## Calculated mean nearest-neighbour distance and surface energy for a set of films with (11-20) faces that contain copper

We report mean nearest-neighbour distance and surface energy of 10 films with (11-20) faces that contain copper, all computed with EAM using LAMMPS 22 Jul 2025.

| crystal | crystal structure | film | mean nearest-neighbour distance (Å) | surface energy (J/m²) |
|---|---|---|---|---|
| Co2Ni3Cu2(11-20) | R3m | 6.2 Å | 2.4729 | 2.01 |
| CoCu(11-20) | WC type | 7.4 Å | 2.4718 | 1.97 |
| TaCo2Cu(11-20) | P3m1 | 8.0 Å | 2.4508 | 1.82 |
| TiCu(11-20) | WC type | 5.4 Å | 2.6433 | 1.67 |
| TiAlCu(11-20) | P3m1 | 4.2 Å | 2.6528 | 1.47 |
| AlCu(11-20) | R-3m | 4.1 Å | 2.5663 | 1.47 |
| AlCu2Ag2(11-20) | R3m | 5.6 Å | 2.6002 | 1.26 |
| Al4NiCu2(11-20) | R3m | 6.9 Å | 2.5923 | 1.26 |
| Al2CuAg(11-20) | R3m | 5.8 Å | 2.6303 | 1.21 |
| Al3Cu2(11-20) | P-3m1 | 6.1 Å | 2.4361 | 1.10 |

Sorting by mean nearest-neighbour distance reveals no consistent pattern in the surface energy. Extremes of surface energy: Co2Ni3Cu2(11-20) at 2.01 J/m² and Al3Cu2(11-20) at 1.10 J/m².